Formation energy, minimum direct gap and effective electron mass for crystals that contain oxygen

The formation energy, minimum direct gap and effective electron mass of 9 crystals that contain oxygen in this table come from LDA calculations in VASP 6.6.1. The atomic mass column is taken from the chemical formula alone.

| crystal | structure | mean atomic mass (u) | formation energy (eV/atom) | minimum direct gap (eV) | electron mass (mₑ) |
|---|---|---|---|---|---|
| La2AlGaO6 | P4/mmm | 47.1 | -3.422 | 3.555 | 0.536 |
| Ca2ZrSnO6 | P4/mmm | 38.6 | -3.012 | 3.780 | 0.369 |
| Ba2HfSi2O8 | P4bm | 49.0 | -3.444 | 4.371 | 0.494 |
| LuAlO3 | R32 | 50.0 | -3.548 | 4.305 | 0.430 |
| BaCaSn2O6 | Fm-3m | 51.1 | -2.525 | 1.470 | 0.207 |
| Mg2ZrHfO6 | P4/mmm | 41.4 | -2.913 | 0.998 | 0.239 |
| La2GaInO6 | P4/mmm | 55.8 | -2.805 | 2.310 | 0.632 |
| LuSc2BiO6 | P4/mmm | 57.0 | -2.885 | 1.331 | 0.293 |
| YAl3O6 | R3 | 26.6 | -3.545 | 5.154 | 0.459 |

Crystals with a higher formation energy mostly have a smaller minimum direct gap. BaCaSn2O6 does not fit this trend. Its formation energy is higher than that of Mg2ZrHfO6 (-2.525 eV/atom against -2.913 eV/atom), yet its minimum direct gap is larger (1.470 eV against 0.998 eV). Averaged over the 3 crystals that contain aluminium, the minimum direct gap is 4.338 eV. The remaining crystals average 2.377 eV. Minimum direct gap ranges from 0.998 eV for Mg2ZrHfO6 to 5.154 eV for YAl3O6.